Calculated band gaps of crystals of space group R3m

The table below holds the band gaps of 10 crystals of space group R3m, obtained from LDA calculations performed in GPAW. These calculations start from structures relaxed with PBE+D3(BJ). The column of mean atomic mass is derived from the formula alone.

| crystal | mean atomic mass (u) | band gap (eV) |
|---|---|---|
| W3MoS8 | 75.33 | 0.8 |
| GaSe | 74.35 | 0.6 |
| Be2PI | 43.97 | 2.2 |
| GaS | 50.89 | 1.4 |
| ZnSnN2 | 53.03 | 0.0 |
| HfTeS | 112.72 | 0.0 |
| TaAsBr | 111.93 | 0.0 |
| NbSeS | 67.98 | 0.0 |
| SnPbSb2 | 142.36 | 0.0 |
| YAlO3 | 32.78 | 1.9 |

Crystals with a higher mean atomic mass tend to have a smaller band gap. The trend does not hold for W3MoS8 and ZnSnN2. Although the mean atomic mass of W3MoS8 is higher (75.33 u versus 53.03 u), its band gap, 0.8 eV, is larger than that of ZnSnN2, 0.0 eV.